The table below lists the Poisson's ratio, Debye temperature, lattice parameter a and elastic constant C13 of 11 crystals of space group R3 that contain oxygen, which we calculate with SevenNet-0 in SevenNet.

```
crystal         Poisson's ratio  elastic Debye temperature (K)  a (Å)  C13 (GPa)
KNaSb2O6                  0.218                         327.69   5.44       4.78
CsKPbH6O6                 0.360                         191.63   7.08      21.95
Li7HfO6                   0.270                         507.12   5.65      53.63
Mg2ZrSiO6                 0.266                         658.16   5.13      67.00
MgZnSi2O6                 0.289                         709.87   4.80      69.88
GaHgSn2O6                 0.339                         330.04   5.56      73.49
La5YO9                    0.384                         279.08   6.75      77.97
Mg2ZrTiO6                 0.308                         584.79   5.24      92.66
Sc2AlGa3In2O12            0.321                         515.53   5.25      98.61
MgHfZnSnO6                0.302                         479.32   5.32     106.82
AlGa2InO6                 0.319                         542.36   5.12     110.09
```

For lattice parameter a, the values run between 4.80 Å for MgZnSi2O6 and 7.08 Å for CsKPbH6O6. Crystals with a larger lattice parameter a mostly have a lower Debye temperature. One departure is seen for Li7HfO6, whose lattice parameter a of 5.65 Å is larger than the 5.44 Å of KNaSb2O6, while its Debye temperature of 507.12 K is higher than the 327.69 K of KNaSb2O6.